The table below lists the mean nearest-neighbour distance and surface energy of 17 films that contain indium, as calculated with PET-OMAD-S+D3(BJ) in UPET 0.3.1.

```
crystal             crystal structure    film  mean nearest-neighbour distance (Å)  surface energy (J/m²)
Sc3InN4(010)                     C2/m   8.0 Å                               2.1312                    3.2
YScInN3(11-20)                   P3m1   8.4 Å                               2.1818                    2.7
Al2GaInN4(010)                     Cm   4.8 Å                               1.8727                    2.3
InAlN2(010)                    Pna2_1  10.0 Å                               1.9135                    2.3
ScAlIn2N4(010)                     Cm   6.8 Å                               1.9510                    1.9
Sc2AlInN4(11-20)                 P3m1   8.7 Å                               1.9777                    1.9
ScInN2(110)                    P4/mmm   4.6 Å                               2.1751                    1.5
Al5InP6(010)                       Cm  17.6 Å                               2.3491                    1.3
Al4InP5(11-20)                    R3m   5.9 Å                               2.3470                    1.2
SrIn2P2(11-20)               P6_3/mmc   8.2 Å                               2.5923                    1.1
Al2InP3(11-20)                   P3m1   4.0 Å                               2.3326                    1.0
Al2GaIn2As5(11-20)                R3m   8.3 Å                               2.4827                    0.9
Al3In2As4P(010)                  Imm2   4.1 Å                               2.4236                    0.8
CuInS2(110)                     I-42d   7.8 Å                               2.2710                    0.8
GaInSbAs(11-20)                  P3m1   6.4 Å                               2.5237                    0.7
Ga4InSb5(11-20)                   R3m   8.8 Å                               2.6422                    0.7
In2S3(0001)                      R-3c   5.9 Å                               2.4404                    0.6
```

For most pairs of crystals in the table, the one with the larger mean nearest-neighbour distance has the lower surface energy. The tendency does not hold for YScInN3(11-20) and ScAlIn2N4(010). With a mean nearest-neighbour distance of 2.1818 Å, YScInN3(11-20) exceeds ScAlIn2N4(010) (1.9510 Å) in this respect, but its surface energy of 2.7 J/m² is higher than that of ScAlIn2N4(010), which is 1.9 J/m². Separating the 7 crystals that contain nitrogen from the others gives mean surface energy values of 2.3 J/m² and 0.9 J/m² respectively. The surface energy ranges from 0.6 J/m² for In2S3(0001) to 3.2 J/m² for Sc3InN4(010). YScInN3(11-20) and ScInN2(110) have nearly the same mean nearest-neighbour distance, 2.1818 Å and 2.1751 Å, yet differ clearly in surface energy, with 2.7 J/m² against 1.5 J/m².